**Calculated density and mean nearest-neighbour distance of crystals of space group Cmmm**

We calculated the density and mean nearest-neighbour distance of 11 crystals of space group Cmmm with MS2, using VASP, and collect the results here. The mean atomic mass is not a result of the calculations. It follows directly from the formula.

```
crystal   mean atomic mass (u)  density (g/cm³)  mean nearest-neighbour distance (Å)
ScHf                    111.72            8.179                                 3.07
ZrHf                    134.86           10.217                                 3.07
NbW                     138.37           13.883                                 2.78
NbMo                     94.43            9.408                                 2.78
NbRe                    139.56           14.453                                 2.75
MnZn6                    63.89            7.270                                 2.58
CoNi3Si8                 38.31            4.982                                 2.30
Ta3NbC4                  85.47           12.804                                 2.22
TiTa3C4                  79.85           12.288                                 2.20
HfSnO4                   60.20            8.151                                 2.07
SiGeO4                   27.45            5.273                                 1.81
```

As a rule, the mean atomic mass is higher where the mean nearest-neighbour distance is larger, with some exceptions. The trend does not hold for ScHf and NbRe. With 3.07 Å against 2.75 Å, ScHf has the larger mean nearest-neighbour distance, and still its mean atomic mass, at 111.72 u, is lower than that of NbRe, at 139.56 u. Comparing MnZn6 with Ta3NbC4 gives a further exception. The mean nearest-neighbour distance is larger for MnZn6 (2.58 Å against 2.22 Å), but the mean atomic mass of MnZn6 is lower (63.89 u against 85.47 u). The mean nearest-neighbour distance of NbMo (2.78 Å) is close to that of NbRe (2.75 Å), yet their mean atomic mass differs clearly, at 94.43 u and 139.56 u.